We ran PET-OMat-S calculations in UPET for 16 crystals of space group P3m1. The table shows the resulting maximum zone-centre phonon frequency without LO shift, elastic constant C11 and Debye temperature.

| crystal | max. phonon at Γ, no LO shift (cm⁻¹) | C11 (GPa) | elastic Debye temperature (K) |
|---|---|---|---|
| Ta2Mo3CN4 | 695.9 | 585.38 | 612.4 |
| HfCrCN | 771.6 | 516.72 | 637.1 |
| NbVCN | 693.8 | 495.76 | 664.7 |
| TiTaNbN3 | 537.0 | 415.68 | 506.0 |
| Hf2NbMoN4 | 481.9 | 406.74 | 528.0 |
| GaBN2 | 1033.4 | 354.14 | 773.6 |
| B3P2N | 967.6 | 348.36 | 1058.2 |
| MnFe2Co | 273.8 | 294.87 | 564.7 |
| Zr3HfAl2C2 | 576.8 | 242.80 | 468.6 |
| NiPd2WSi2 | 284.6 | 237.86 | 211.3 |
| Mg4SiGeO8 | 911.7 | 151.97 | 602.7 |
| Ga3BSbP3 | 571.1 | 112.38 | 343.2 |
| Zn3Hg5SeS7 | 304.4 | 72.81 | 200.6 |
| In2Au2Bi | 126.6 | 62.10 | 81.3 |
| InAgSe2 | 203.4 | 60.72 | 160.5 |
| Cd2Hg2Te3Se | 155.3 | 53.78 | 145.2 |

- The highest Debye temperature is found for B3P2N (1058.2 K), the lowest Debye temperature for In2Au2Bi (81.3 K).
- The maximum zone-centre phonon frequency without LO shift and the Debye temperature mostly go together: a higher maximum zone-centre phonon frequency without LO shift usually means a higher Debye temperature.
- Ga3BSbP3 is an exception. Its maximum zone-centre phonon frequency without LO shift is higher than that of MnFe2Co (571.1 cm⁻¹ against 273.8 cm⁻¹), but its Debye temperature is lower (343.2 K against 564.7 K).
- The same holds for Mg4SiGeO8 and NbVCN. Mg4SiGeO8 has a higher maximum zone-centre phonon frequency without LO shift than NbVCN (911.7 cm⁻¹ and 693.8 cm⁻¹). Its Debye temperature, however, is lower (602.7 K and 664.7 K).